We calculated the electron affinity, surface energy, mean nearest-neighbour distance and ionisation energy of 20 films that contain germanium using r2SCAN as implemented in the unnamed plane-wave code, and the results are collected in the following table.

```
crystal            crystal structure    film  electron affinity (eV)  surface energy (J/m²)  mean nearest-neighbour distance (Å)  ionisation energy (eV)
La3ScGe3(11-20)                P-6m2   9.4 Å                     3.0                    1.1                                 2.85                   3.026
MgGeN2(11-20)                   P3m1  16.0 Å                     3.8                    1.2                                 1.86                   4.764
Cu2GeS3(010)                    Imm2  22.1 Å                     4.8                    0.4                                 2.23                   4.800
ZrGeTe4(110)                  Cmc2_1   7.7 Å                     4.3                    0.6                                 2.72                   4.872
K2Ge2Pb2O7(10-10)                P-3  10.0 Å                     2.1                    0.7                                 1.96                   4.948
Si2Ge3C(100)                    Imm2   9.1 Å                     4.8                    1.2                                 2.05                   5.003
GeSnSeS(11-20)                   R3m   4.0 Å                     3.7                    0.2                                 2.54                   5.041
In2GeTe(110)                   I-42d   4.5 Å                     3.7                    0.4                                 2.68                   5.193
MgAg2GeTe4(100)                I-42m   9.5 Å                     4.9                    0.6                                 2.63                   5.385
MgGeO3(10-11)                    R-3   4.1 Å                     2.1                    1.3                                 1.89                   5.600
SiGeSnN4(010)                 P2_1/m   7.9 Å                     5.4                    2.0                                 1.77                   5.857
CdGeN2(010)                   Pna2_1  10.3 Å                     4.6                    1.6                                 1.92                   5.903
MgGeP2(010)                   Pna2_1   4.1 Å                     4.2                    0.6                                 2.28                   5.959
Ag2HgGeSe4(100)                I-42m  14.7 Å                     5.4                    0.4                                 2.45                   6.057
SiGeN2O(100)                    P2_1  14.3 Å                     3.4                    1.8                                 1.68                   6.995
Ca2Ge3O8(110)                   C2/m  15.4 Å                     3.3                    1.0                                 1.89                   7.029
Ge2SnO6(001)                    C2/c   5.3 Å                     5.5                    1.4                                 1.78                   7.272
LaTaSiGeO8(100)                I-4m2   6.9 Å                     4.0                    0.7                                 1.77                   7.353
LiGeBO4(100)                     I-4   9.0 Å                     3.4                    1.7                                 1.56                   7.479
GeO2(110)                     rutile  12.5 Å                     6.0                    1.2                                 1.84                   8.268
```

The data do not reveal a clear dependence of the electron affinity on the ionisation energy.